I ran PET-OMAD-S calculations in UPET 0.3.1 for 9 crystals that contain scandium, and the table gives the minimum optical phonon frequency, maximum zone-centre phonon frequency without LO shift and density that came out of them. The mean atomic mass is given by the formula and does not depend on the calculations.

| crystal | structure | min. optical phonon at Γ (cm⁻¹) | mean atomic mass (u) | max. phonon at Γ, no LO shift (cm⁻¹) | density (g/cm³) |
|---|---|---|---|---|---|
| ScInSn2 | Heusler | 64.8 | 99.3 | 102.1 | 6.702 |
| ScCdGe | P6_3mc | 53.9 | 76.7 | 232.3 | 6.649 |
| ScAg | P4/nmm | 110.3 | 76.4 | 212.5 | 6.485 |
| ScTaS2 | P-6m2 | -43.6 | 72.5 | 408.8 | 6.241 |
| Sc4Sb2AsP | P2/m | 84.4 | 66.2 | 297.6 | 5.112 |
| Y2Sc2Al3N7 | Cm | -227.7 | 31.9 | 731.3 | 4.673 |
| Sc6SnB2Sb | P4/mmm | 91.0 | 53.2 | 566.5 | 4.559 |
| Sc7BN8 | Cmmm | -590.2 | 27.3 | 694.3 | 4.295 |
| ScPO4 | I-4 | 38.4 | 23.3 | 1063.8 | 1.782 |

As a tendency, the mean atomic mass falls as the maximum zone-centre phonon frequency without LO shift rises in this table. ScCdGe and ScAg go against this: with 232.3 cm⁻¹ against 212.5 cm⁻¹, ScCdGe has the higher maximum zone-centre phonon frequency without LO shift, while its mean atomic mass (76.7 u) is higher than that of ScAg (76.4 u). Of all the crystals here, ScPO4 has the highest maximum zone-centre phonon frequency without LO shift (1063.8 cm⁻¹), while ScInSn2 has the lowest (102.1 cm⁻¹).

A negative entry in this table of phonon frequencies stands for an imaginary frequency, and such a frequency tells us that the structure, as given, is not stable. Keep in mind that some of these crystals exist only on paper, and that these calculations do not show whether all of them can be made.